# Point defects in crystals that contain boron: maximum gap near the Fermi level and maximum atomic spin moment

Calculations with PBE in CP2K gave the maximum gap near the Fermi level and maximum atomic spin moment shown here. The table contains 11 point defects in crystals that contain boron. Before these calculations, all structures were relaxed with PBEsol.

```
crystal    crystal structure                                                                     defect  max. gap near the Fermi level (eV)  max. spin moment of an atom (μB)
Sr2MgB2S6               C2/m                                                  N-doped, cell of 33 atoms                               0.857                               0.8
LiBO2                  I-42d                                                                     25% Zn                               5.259                               0.2
ScBO3                   R-3c                                                 Ge-doped, cell of 40 atoms                               2.400                               0.6
Al2BN3                     –                                        Al vacancy, sheet, cell of 23 atoms                               2.182                               0.9
AlBN2                  P-4m2                                                  O-doped, cell of 32 atoms                               1.791                               0.6
Al2B3N5                   C2                                  N vacancy (site 2 of 3), cell of 29 atoms                               2.072                               0.4
BAs              zinc blende                                               As vacancy, cell of 31 atoms                               0.617                               0.3
BN                    Cmc2_1  B interstitial, +1% biaxial strain in the (11-20) plane, cell of 33 atoms                               1.624                               0.9
CrBO3                   R-3c                                                                   16.7% Cl                               0.790                               3.6
GaBSbAs                  R3m                                               Sb vacancy, cell of 27 atoms                               0.485                               0.3
LaBN2                    P-1                                           B interstitial, cell of 25 atoms                               0.523                               0.4
```

The largest maximum gap near the Fermi level in the table belongs to LiBO2 with 25% Zn, at 5.259 eV. The smallest belongs to the Sb vacancy in GaBSbAs, at 0.485 eV. No clear link between the maximum gap near the Fermi level and the maximum atomic spin moment appears in these data.